Listed here are 10 crystals of space group P4/mmm together with their elastic constant C11 and transverse speed of sound, each value having been calculated at the SevenNet-0 level in SevenNet.

\begin{tabular}{lrr}
\hline
crystal & C11 (GPa) & transverse speed of sound (km/s) \\
\hline
TaNbCo2 & 200.15 & 1.312 \\
Cd2TeSe & 79.55 & 1.699 \\
Nb4WMo5 & 283.03 & 1.736 \\
Y2CoSn8 & 76.81 & 1.116 \\
NiAg & 245.55 & 2.155 \\
ZrTiC2 & 459.03 & 5.260 \\
Sr2NbAlO6 & 320.70 & 4.331 \\
SrNb2PbO6 & 308.93 & 2.911 \\
Zr2Hf2C & 256.08 & 2.000 \\
BaSnSO2 & 178.60 & 3.041 \\
\hline
\end{tabular}

A higher elastic constant C11 is usually accompanied by a higher transverse speed of sound in this table. An exception is Nb4WMo5 compared with BaSnSO2. Its elastic constant C11 is higher: 283.03 GPa versus 178.60 GPa. Its transverse speed of sound is lower: 1.736 km/s versus 3.041 km/s. Of all the entries, ZrTiC2 shows the highest transverse speed of sound (5.260 km/s) and Y2CoSn8 the lowest (1.116 km/s). Those 3 crystals in the table that contain oxygen average 3.428 km/s in transverse speed of sound, while the others average 2.183 km/s.